On the band gaps of crystals of space group P-6m2

Collected below are the band gaps of 7 crystals of space group P-6m2, obtained from G0W0@PBE calculations carried out with VASP. Relaxation of the crystal structures had been carried out with r2SCAN+rVV10 before the present calculations. As for the mean atomic mass, it follows from the formula alone and is not a product of the calculations.

| crystal | band gap (eV) | mean atomic mass (u) |
|---|---|---|
| BN | 6.0 | 12.4 |
| GaBN2 | 2.6 | 27.1 |
| Ga2SeS | 2.1 | 62.6 |
| GeSiC2 | 2.1 | 31.2 |
| ScPbPBr2 | 1.6 | 88.6 |
| ScPbSbBr2 | 1.0 | 106.7 |
| SiSnC2 | 0.9 | 42.7 |

The band gap ranges from 0.9 eV for SiSnC2 to 6.0 eV for BN. Crystals with a higher mean atomic mass tend to have a smaller band gap. Counter to this trend, the mean atomic mass of ScPbPBr2 (88.6 u) is higher than that of SiSnC2 (42.7 u), and yet the band gap of ScPbPBr2 (1.6 eV) is larger than that of SiSnC2 (0.9 eV).